Calculated maximum zone-centre phonon frequency without LO shift and minimum direct gap of 13 crystals that contain zirconium are collected in the table. All values were obtained with r2SCAN+D3(BJ) in the unnamed plane-wave code.

| crystal | structure | max. phonon at Γ, no LO shift (cm⁻¹) | minimum direct gap (eV) |
|---|---|---|---|
| Lu2Zr2O7 | Fd-3m | 794.14 | 2.87 |
| Zr3SeS5 | R3 | 324.22 | 1.57 |
| ZrO2 | R-3m | 572.61 | 4.67 |
| ZrSe2 | R3m | 253.12 | 1.10 |
| ZrSeS | P2/m | 318.91 | 0.98 |
| Zr3HfO8 | P-42m | 724.40 | 4.82 |
| ZrSiO4 | I4_1/amd | 1020.46 | 5.51 |
| ZrTiS4 | P-3m1 | 374.12 | 0.63 |
| ZrS2 | R-3m | 353.02 | 1.80 |
| ZrHf3S8 | P-3m1 | 336.32 | 1.42 |
| ZrHf2S6 | P-3m1 | 355.37 | 1.83 |
| ZrPt3S8 | P-3m1 | 350.29 | 1.09 |
| ZrHfSe2S2 | P3m1 | 326.80 | 1.55 |

The largest minimum direct gap in the set belongs to ZrSiO4, at 5.51 eV, while ZrTiS4 has the smallest minimum direct gap, at 0.63 eV. Crystals with a higher maximum zone-centre phonon frequency without LO shift tend to have a larger minimum direct gap as well. ZrTiS4 departs from this trend. Its maximum zone-centre phonon frequency without LO shift is higher than that of Zr3SeS5 (374.12 cm⁻¹ against 324.22 cm⁻¹), yet its minimum direct gap is smaller (0.63 eV against 1.57 eV). The mean minimum direct gap is 4.47 eV among the 4 crystals that contain oxygen and 1.33 eV among the rest.